Calculations with PBEsol in GPAW gave the formation energy, elastic constant C33, Young's modulus and density of states near the Fermi level of 7 crystals of space group R3m. The table below shows the results.

```
crystal     formation energy (eV/atom)  C33 (GPa)  Young's modulus (GPa)  DOS within 0.2 eV of the Fermi level (states/eV per atom)
MoSiC2                           0.296      431.9                 253.41                                                        0.4
TaSiC2                           0.107      398.9                 240.41                                                        0.4
TiTaC                           -0.623      312.8                 127.47                                                        0.7
BeGeAsP                         -0.146      168.7                 126.74                                                        0.1
CaSiGe                          -0.448      125.8                 107.41                                                        0.2
AlInSbP                         -0.201      114.2                  77.40                                                        0.1
CaLi4MgSi2                      -0.237       21.0                  45.06                                                        0.2
```

If the crystals are ranked by Young's modulus, the ranking by elastic constant C33 is identical. This holds without exception.